**Calculated net spin moments per atom of crystals of the WC type**

The table below lists the net spin moments per atom of 6 crystals of the WC type, as I calculated them with LDA in VASP. No calculation was needed for the mean atomic mass, since the formula fixes it.

| crystal | net moment per atom (μB) | mean atomic mass (u) |
|---|---|---|
| CoW | 0.1 | 121.4 |
| VC | 0.0 | 31.5 |
| NbCo | 0.2 | 75.9 |
| CuRh | 0.0 | 83.2 |
| CoAg | 0.8 | 83.4 |
| DyY | 2.3 | 125.7 |

I find that a larger net spin moment per atom usually goes with a higher mean atomic mass here. One deviation concerns NbCo and CoW: with 0.2 μB against 0.1 μB, NbCo has the larger net spin moment per atom, yet its mean atomic mass, 75.9 u, is lower than the 121.4 u of CoW.